For 8 crystals of space group Cm that contain nitrogen, the mean nearest-neighbour distance and band gap were calculated with PBEsol in VASP. The results are listed in the table below. The mean atomic masses are determined by the formulas, not by the calculations.

<table>
<tr><th>crystal</th><th>mean nearest-neighbour distance (Å)</th><th>mean atomic mass (u)</th><th>band gap (eV)</th></tr>
<tr><td>B4P3N</td><td>1.78</td><td>19</td><td>0.28</td></tr>
<tr><td>B6P5N</td><td>1.79</td><td>19</td><td>1.08</td></tr>
<tr><td>AlInB4N6</td><td>1.64</td><td>22</td><td>2.92</td></tr>
<tr><td>Sc3Al2BN6</td><td>1.83</td><td>24</td><td>2.18</td></tr>
<tr><td>ZrHfTi4N6</td><td>2.10</td><td>45</td><td>0.00</td></tr>
<tr><td>VSb3N5</td><td>1.99</td><td>54</td><td>0.00</td></tr>
<tr><td>Zr2WMo3N6</td><td>2.17</td><td>62</td><td>0.00</td></tr>
<tr><td>Hf2Ta2NbCN4</td><td>2.17</td><td>88</td><td>0.00</td></tr>
</table>

In most of the table, where the band gap is larger, the mean nearest-neighbour distance is smaller. Sc3Al2BN6 and B4P3N run against this tendency. Although the band gap of Sc3Al2BN6 is larger, 2.18 eV as against 0.28 eV, its mean nearest-neighbour distance (1.83 Å) is larger than that of B4P3N (1.78 Å). The 4 crystals that contain boron have a mean band gap of 1.61 eV. For the others the mean is 0.00 eV.

Measured band gaps are usually larger than those calculated with PBEsol.